# Calculated band gaps of crystals that contain calcium

The table below gives the band gaps of 8 crystals that contain calcium, calculated with SCAN in GPAW. The geometries were taken from an earlier relaxation with r2SCAN. Mean atomic masses are taken from the formulae and do not come from the calculations.

| crystal | structure | mean atomic mass (u) | band gap (eV) |
|---|---|---|---|
| CaB6 | Pm-3m | 15.0 | 0.0 |
| CaAl2 | cubic Laves | 31.3 | 0.0 |
| Ca12Si3SnO4 | Im-3m | 37.4 | 0.2 |
| CaAl2SnO6 | R32 | 30.9 | 1.6 |
| Ca4TeSe3 | Pm-3m | 65.6 | 2.4 |
| CaF2 | Pmc2_1 | 26.0 | 7.0 |
| CaF2 | fluorite | 26.0 | 7.9 |
| CaF2 | Pnma | 26.0 | 8.6 |

In this table the mean atomic mass and the band gap show no clear relation. The 3 crystals that contain fluorine have a mean band gap of 7.8 eV, against 0.8 eV for the rest.